## Crystals that contain indium compared by minimum direct gaps

This table covers 16 crystals that contain indium. Its columns hold the minimum direct gaps, which we obtain from SCAN calculations in VASP. The structures come from an earlier relaxation with PBEsol. The formula gives the mean atomic mass directly, independent of the calculations.

```
crystal             minimum direct gap (eV)  mean atomic mass (u)
NaInO2 (R-3m)                         2.644                 42.45
AlIn3O6 (R32)                         2.393                 46.74
ScAlGaInS6 (R3)                       2.196                 44.88
YScInN3 (Imm2)                        1.965                 48.45
Y5InN6 (C2/m)                         1.790                 53.62
ScGaInN3 (Imm2)                       1.748                 45.25
Ga2InBN4 (Pm)                         1.594                 40.14
Al3InN4 (P3m1)                        1.527                 31.47
GaIn2P3 (Imm2)                        1.240                 65.38
InTlSe2 (I4/mcm)                      0.792                119.29
SrIn2P2 (P6_3/mmc)                    0.732                 75.84
Ga2InAs2P (I-4m2)                     0.681                 72.51
Al2In5As6P (Imm2)                     0.616                 79.18
AlIn2Sb2P (I-4m2)                     0.472                 88.52
GaIn3N4 (Pm)                          0.285                 58.78
GaInSbP (P3m1)                        0.173                 84.32
```

NaInO2 has the largest minimum direct gap in the table, 2.644 eV, and GaInSbP has the smallest minimum direct gap, 0.173 eV. The minimum direct gap and the mean atomic mass mostly move in opposite directions in this table. The tendency fails for AlIn3O6 against Al3InN4: the minimum direct gap of AlIn3O6 is larger (2.393 eV versus 1.527 eV), and still its mean atomic mass is higher (46.74 u versus 31.47 u). The mean minimum direct gap comes to 0.652 eV for the 6 crystals that contain phosphorus, against 1.693 eV for the rest.